**Exercise: formation energy, linear thermal expansion coefficient at 300 K, transverse speed of sound and Grüneisen parameter for a set of crystals of three elements**

We begin with a table of 6 crystals of three elements, giving the formation energy, linear thermal expansion coefficient at 300 K, transverse speed of sound and Grüneisen parameter of each as calculated with PBEsol in the program VASP 6.6.1.

| crystal | structure | formation energy (eV/atom) | linear thermal expansion at 300 K (×10⁻⁶/K) | transverse speed of sound (km/s) | Grüneisen parameter at 300 K |
|---|---|---|---|---|---|
| TiAlCu | P3m1 | -0.07 | 16 | 3.0 | 2.00 |
| Sc3TlC | Pm-3m | -0.69 | 8 | 3.7 | 1.34 |
| Zn3CdTe4 | P-43m | -0.39 | 7 | 1.9 | 0.79 |
| YZr3B8 | P6/mmm | -0.96 | 5 | 6.2 | 1.33 |
| Cd4Te3Se | P-43m | -0.41 | 5 | 1.6 | 0.50 |
| TiSi3O8 | Cmmm | -2.84 | 5 | 6.4 | 1.19 |

Of all the crystals listed, TiAlCu has the highest formation energy (-0.07 eV/atom) and TiSi3O8 the lowest (-2.84 eV/atom). As a general tendency, where the formation energy is higher, the transverse speed of sound is lower. This does not hold for every pair. Although the formation energy of TiAlCu (-0.07 eV/atom) is higher than that of Cd4Te3Se (-0.41 eV/atom), the transverse speed of sound of TiAlCu is higher: 3.0 km/s against 1.6 km/s.